**Results for crystals that contain iridium: density of states near the Fermi level and volume per atom**

The following table holds density of states near the Fermi level and volume per atom of 16 crystals that contain iridium, as computed with PBEsol in the unnamed code. Mean atomic mass needs no calculation. The formula fixes it.

| crystal | structure | DOS within 0.2 eV of the Fermi level (states/eV per atom) | mean atomic mass (u) | volume per atom (Å³) |
|---|---|---|---|---|
| YIr2 | cubic Laves | 0.61 | 157.78 | 17.5 |
| ZrTiIrMo | F-43m | 0.83 | 106.82 | 16.1 |
| RhIrW6 | Pm-3 | 1.00 | 174.77 | 15.3 |
| Nb2CuIr | Pmm2 | 0.82 | 110.39 | 15.1 |
| PdIrGe2 | P2_1 | 0.54 | 110.97 | 14.8 |
| Ir3Mo | P6_3/mmc | 0.58 | 168.15 | 14.2 |
| IrRu | R-3m | 0.89 | 146.64 | 13.7 |
| IrRu3 | P6_3/mmc | 0.85 | 123.86 | 13.5 |
| Co2IrSi6 | P-3m1 | 0.32 | 53.18 | 13.4 |
| Al3NiPtIr | P4mm | 0.31 | 87.82 | 13.1 |
| IrRuSi2 | P4/mmm | 0.66 | 87.36 | 12.8 |
| FeNi3PtIr3 | P-4m2 | 1.15 | 125.46 | 12.5 |
| Ga3Co2Ir | P4/mmm | 0.42 | 86.54 | 12.3 |
| Cu5Ir | C2/m | 0.58 | 84.99 | 11.9 |
| AlInIr4B4 | C2/m | 0.16 | 95.39 | 11.8 |
| IrO2 | rutile | 0.47 | 74.74 | 10.5 |

The volume per atom and the mean atomic mass tend to rise together here: a larger volume per atom usually comes with a higher mean atomic mass. Compare Co2IrSi6 with AlInIr4B4: the volume per atom of Co2IrSi6 is larger (13.4 Å³ against 11.8 Å³), and still its mean atomic mass is lower, at 53.18 u against 95.39 u.

The comparison of ZrTiIrMo with IrRu yields a further exception. Here ZrTiIrMo shows the larger volume per atom, 16.1 Å³ against 13.7 Å³ for IrRu, and still its mean atomic mass is lower, namely 106.82 u rather than 146.64 u. YIr2 has the largest volume per atom in the table, at 17.5 Å³, and IrO2 the smallest, at 10.5 Å³. The calculations say nothing about whether all these crystals can be made. Some exist only on paper.